The table below lists the defect formation energy and maximum shift of a host atom of 7 point defects in crystals that contain potassium, all calculated with SevenNet-0+D3(BJ) in SevenNet 0.13.0.

| crystal | crystal structure | defect | defect formation energy (eV) | max. shift of a host atom (Å) |
|---|---|---|---|---|
| K2GeF6 | P-3m1 | K vacancy, cell of 26 atoms | 5.91 | 0.16 |
| K2TaNbO6 | Pmm2 | O vacancy (site 1 of 5), cell of 29 atoms | 5.41 | 0.17 |
| CsKF2 | P4/mmm | Cs vacancy, cell of 31 atoms | 4.33 | 0.18 |
| KLaTi2O6 | Amm2 | O vacancy (site 3 of 3), cell of 29 atoms | 4.48 | 0.19 |
| K4PtGeF12 | P-3m1 | H interstitial, cell of 37 atoms | -0.61 | 0.54 |
| K4Br2O | I4/mmm | K interstitial, cell of 36 atoms | 0.06 | 0.72 |
| KMgF3 | cubic perovskite | O interstitial, cell of 41 atoms | 3.20 | 1.16 |

Looking down the columns, crystals with a higher defect formation energy usually show a smaller maximum shift of a host atom. For the O interstitial in KMgF3 and the H interstitial in K4PtGeF12, the defect formation energy is 3.20 eV and -0.61 eV, and the maximum shift of a host atom is 1.16 Å and 0.54 Å. Here the crystal with the higher defect formation energy has the larger maximum shift of a host atom, against the tendency. In this set, the O interstitial in KMgF3 has the largest maximum shift of a host atom, 1.16 Å, and the K vacancy in K2GeF6 the smallest, 0.16 Å.

These are neutral defects, with energies given for exchange of atoms with the pure elements.